Computed formation energy and density of states near the Fermi level of crystals that contain titanium

We compute the formation energy and density of states near the Fermi level of 7 crystals that contain titanium with PBEsol, using Quantum ESPRESSO, and collect the results in the table. Unlike the other columns, the mean atomic mass depends only on the formula.

```
crystal    structure  mean atomic mass (u)  formation energy (eV/atom)  DOS within 0.2 eV of the Fermi level (states/eV per atom)
TiC2          P6/mmm                  24.0                       0.403                                                      0.343
Ca2TiRuO6       Pmm2                  32.5                      -2.517                                                      0.329
ZrTi3N4         Cmmm                  36.4                      -1.916                                                      0.405
TiV         I4_1/amd                  49.4                       0.119                                                      1.956
ZrHfTi2N4       Pmm2                  52.7                      -1.849                                                      0.274
TiTaSi4         F222                  56.9                      -0.627                                                      0.253
Hf3TiC4        Pm-3m                  78.9                      -0.948                                                      0.134
```

Where the density of states near the Fermi level is higher, the mean atomic mass is usually lower. An exception is TiV, whose density of states near the Fermi level of 1.956 states/eV per atom is higher than that of TiC2 (0.343 states/eV per atom), while its mean atomic mass, 49.4 u, is higher than that of TiC2, 24.0 u. The density of states near the Fermi level reaches its maximum for TiV (1.956 states/eV per atom) and its minimum for Hf3TiC4 (0.134 states/eV per atom).